We calculated the band gap, volume per atom, density and formation energy of 10 crystals that contain barium with PBEsol, using Quantum ESPRESSO 7.5, and collect the results in the table below.

| crystal | structure | band gap (eV) | volume per atom (Å³) | density (g/cm³) | formation energy (eV/atom) |
|---|---|---|---|---|---|
| BaSr | Cmmm | 0.00 | 54.449 | 3.43 | −0.0035 |
| BaNbIr6Si4 | P6/mmm | 0.00 | 16.125 | 12.84 | −0.4293 |
| BaMn2P2 | I4/mmm | 0.00 | 17.826 | 5.76 | −0.8360 |
| BaCuAgO2 | C2/c | 1.76 | 17.050 | 6.64 | −1.2695 |
| BaMg3S4 | Pm-3m | 1.08 | 22.364 | 3.14 | −1.3177 |
| BaSrIr2O6 | P4/mmm | 0.00 | 12.543 | 9.34 | −1.5833 |
| Ba2CuO3 | Immm | 0.00 | 16.737 | 6.39 | −2.0395 |
| BaCO3 | P6_3/mmc | 3.91 | 13.858 | 4.73 | −2.2731 |
| Ba2TiSnO6 | P4mm | 2.53 | 13.453 | 6.63 | −2.7694 |
| BaSnF6 | R-3m | 4.91 | 15.070 | 5.10 | −3.1181 |

The band gap and the formation energy are inversely correlated: where the band gap is larger, the formation energy is usually lower. Comparing BaCuAgO2 and Ba2CuO3 shows a deviation from this behaviour, since BaCuAgO2 combines a larger band gap (1.76 eV against 0.00 eV) with a formation energy that is higher (−1.2695 eV/atom against −2.0395 eV/atom). The formation energy ranges from −3.1181 eV/atom for BaSnF6 to −0.0035 eV/atom for BaSr.